What you see in the table are the Poisson's ratio, density, transverse speed of sound and mean nearest-neighbour distance of 8 crystals that contain nitrogen, calculated with PBE using the unnamed plane-wave code.

| crystal | structure | Poisson's ratio | density (g/cm³) | transverse speed of sound (km/s) | mean nearest-neighbour distance (Å) |
|---|---|---|---|---|---|
| Y2Sc3In3N8 | Pmm2 | 0.25 | 6.2 | 4.1 | 2.305 |
| ScHfN2 | P4/nmm | 0.21 | 9.0 | 4.3 | 2.221 |
| Sc3GaN4 | I4/mmm | 0.22 | 4.9 | 5.3 | 2.218 |
| YAlIn2N4 | Cmmm | 0.28 | 6.8 | 3.6 | 2.217 |
| TaRuN2 | P-3m1 | 0.32 | 12.3 | 3.2 | 2.174 |
| GaInN2 | Cm | 0.28 | 6.4 | 3.4 | 2.023 |
| NbN | wurtzite | 0.40 | 6.7 | 2.7 | 1.984 |
| InBPN | P3m1 | 0.25 | 5.0 | 3.8 | 1.828 |

If you scan the transverse speed of sound column, the top value belongs to Sc3GaN4 with 5.3 km/s and the bottom value to NbN with 2.7 km/s. In general, a higher transverse speed of sound comes with a lower Poisson's ratio in this table, with some exceptions. Not every pair fits. For Sc3GaN4 the transverse speed of sound is 5.3 km/s and for ScHfN2 it is 4.3 km/s, so Sc3GaN4 is ahead there. Its Poisson's ratio, however, is higher: 0.22 for Sc3GaN4, 0.21 for ScHfN2. The 3 crystals that contain scandium have a mean transverse speed of sound of 4.6 km/s. For the rest, the mean is 3.3 km/s. Volumes calculated with PBE tend to be slightly larger than measured, so the densities are slightly too low. Keep in mind that a calculation of this kind cannot show whether each of these crystals can actually be made. Some of them exist only on paper.